**Outward shift of the neighbours, maximum shift of a host atom and defect formation energy of point defects in crystals that contain tungsten**

Calculated values of the outward shift of the neighbours, maximum shift of a host atom and defect formation energy for 6 point defects in crystals that contain tungsten are collected in the table. The calculations used MACE-MPA-0+D3(BJ) in MACE 0.3.16.

```
crystal	crystal structure	defect	mean outward shift of neighbours (Å)	max. shift of a host atom (Å)	defect formation energy (eV)
WTeS	P-6m2	S-on-Te antisite, −1.2% biaxial strain in the (0001) plane, cell of 24 atoms	-0.1	0.1	-1.48
W3MoSe8	P-6m2	Se vacancy (site 2 of 4), cell of 35 atoms	0.0	0.0	3.06
W2SeS3	P-6m2	S vacancy (site 3 of 3), cell of 35 atoms	0.1	0.1	3.42
W2Mo2Se7S	P3m1	Mo vacancy (next to 6 Se), cell of 35 atoms	-0.2	0.2	3.75
WMoSeS3	Cm	Mo vacancy, cell of 35 atoms	-0.1	0.2	4.44
WMoTeS3	P3m1	S-on-Mo antisite (site 1 of 2), cell of 36 atoms	0.1	0.2	5.24
```

On the whole, the maximum shift of a host atom is larger where the defect formation energy is higher. The tendency does not hold for the Se vacancy in W3MoSe8 and the S-on-Te antisite in WTeS: the Se vacancy in W3MoSe8 has the higher defect formation energy, 3.06 eV against −1.48 eV, but a smaller maximum shift of a host atom, 0.0 Å against 0.1 Å. The S-on-Mo antisite in WMoTeS3 has the highest defect formation energy in the table, 5.24 eV, and the S-on-Te antisite in WTeS the lowest, −1.48 eV. All defects here are neutral. Their energies refer to atoms exchanged with the pure elements.